## Band gaps of crystals with the cubic perovskite structure

The table listed the band gaps of 10 crystals with the cubic perovskite structure, calculated with MS2 in VASP. Before these calculations, all structures had been relaxed using PBEsol. The mean atomic mass was not a calculated result. It followed directly from the chemical formula.

```
crystal,band gap (eV),mean atomic mass (u)
SiPbO3,1.77,56.66
SrFeO3,0.00,38.29
CaHfO3,4.00,53.31
SrHfO3,4.00,62.82
BaHfS3,0.87,82.40
LaFeO3,0.00,48.55
LaVO3,0.00,47.57
CaFeO3,0.00,28.78
PbTiO3,1.84,60.61
HfPbO3,2.49,86.74
```

Averaged over the 4 crystals that contain hafnium, the band gap was 2.84 eV, and over the rest 0.60 eV. A larger band gap mostly went together with a higher mean atomic mass. The tendency did not hold for CaHfO3 and BaHfS3. With a larger band gap (4.00 eV against 0.87 eV), CaHfO3 nevertheless had the lower mean atomic mass of the two (53.31 u against 82.40 u).